## Crystals of the Cu3Au type that contain gallium and their calculated minimum optical phonon frequency, maximum zone-centre phonon frequency without LO shift and mean nearest-neighbour distance

For 6 crystals of the Cu3Au type that contain gallium, the minimum optical phonon frequency, maximum zone-centre phonon frequency without LO shift and mean nearest-neighbour distance given below were obtained from PBE calculations performed with VASP.

| crystal | min. optical phonon at Γ (cm⁻¹) | max. phonon at Γ, no LO shift (cm⁻¹) | mean nearest-neighbour distance (Å) |
|---|---|---|---|
| LuGa3 | 90 | 173.8 | 2.98 |
| ScGa3 | 124 | 239.1 | 2.92 |
| LiGa3 | 91 | 295.6 | 2.88 |
| GaCu3 | 147 | 217.6 | 2.62 |
| GaFe3 | 184 | 284.7 | 2.59 |
| GaNi3 | 170 | 267.9 | 2.53 |

Of all entries, LuGa3 shows the largest mean nearest-neighbour distance, 2.98 Å, and GaNi3 the smallest, 2.53 Å. Crystals with a larger mean nearest-neighbour distance tend to have a lower minimum optical phonon frequency. An exception is ScGa3: its mean nearest-neighbour distance (2.92 Å) is larger than that of LiGa3 (2.88 Å), yet its minimum optical phonon frequency (124 cm⁻¹) is higher than that of LiGa3 (91 cm⁻¹).